Computed density and volume per atom across crystals that contain boron

For 10 crystals that contain boron, the density and volume per atom were calculated with LDA, using SIESTA, and the results are collected in the table. No calculation enters the mean atomic mass, which follows from the composition given by each formula. Measured volumes are usually slightly larger than those from LDA, and measured densities correspondingly slightly lower.

```json
[
  {"crystal": "AlB2", "structure": "P6/mmm", "density (g/cm³)": 3.2, "mean atomic mass (u)": 16.20, "volume per atom (Å³)": 8.346},
  {"crystal": "ScB2N3", "structure": "Fmm2", "density (g/cm³)": 3.2, "mean atomic mass (u)": 18.10, "volume per atom (Å³)": 9.433},
  {"crystal": "ScBN2", "structure": "R32", "density (g/cm³)": 3.2, "mean atomic mass (u)": 20.95, "volume per atom (Å³)": 10.891},
  {"crystal": "InB5P6", "structure": "P-62m", "density (g/cm³)": 2.9, "mean atomic mass (u)": 29.56, "volume per atom (Å³)": 16.806},
  {"crystal": "GaB2P3", "structure": "P3m1", "density (g/cm³)": 3.6, "mean atomic mass (u)": 30.71, "volume per atom (Å³)": 14.008},
  {"crystal": "V6BC3", "structure": "Amm2", "density (g/cm³)": 6.5, "mean atomic mass (u)": 35.25, "volume per atom (Å³)": 8.942},
  {"crystal": "In2BP3", "structure": "Imm2", "density (g/cm³)": 4.7, "mean atomic mass (u)": 55.56, "volume per atom (Å³)": 19.627},
  {"crystal": "AlBSbAs", "structure": "Pmm2", "density (g/cm³)": 4.8, "mean atomic mass (u)": 58.62, "volume per atom (Å³)": 20.402},
  {"crystal": "BSb", "structure": "P6_3/mmc", "density (g/cm³)": 4.9, "mean atomic mass (u)": 66.28, "volume per atom (Å³)": 22.464},
  {"crystal": "GaB2Sb3", "structure": "P3m1", "density (g/cm³)": 6.1, "mean atomic mass (u)": 76.10, "volume per atom (Å³)": 20.878}
]
```

In the volume per atom column, the top value is found for BSb and the bottom value for AlB2, 22.464 Å³ and 8.346 Å³ respectively. Crystals with a higher mean atomic mass tend to have a larger volume per atom as well. The tendency does not hold for V6BC3 compared with ScBN2. With 35.25 u its mean atomic mass is higher than the 20.95 u of ScBN2, while its volume per atom of 8.942 Å³ is smaller than 10.891 Å³. Splitting the table into the 3 crystals that contain antimony and the rest gives mean volume per atom values of 21.248 Å³ and 12.579 Å³.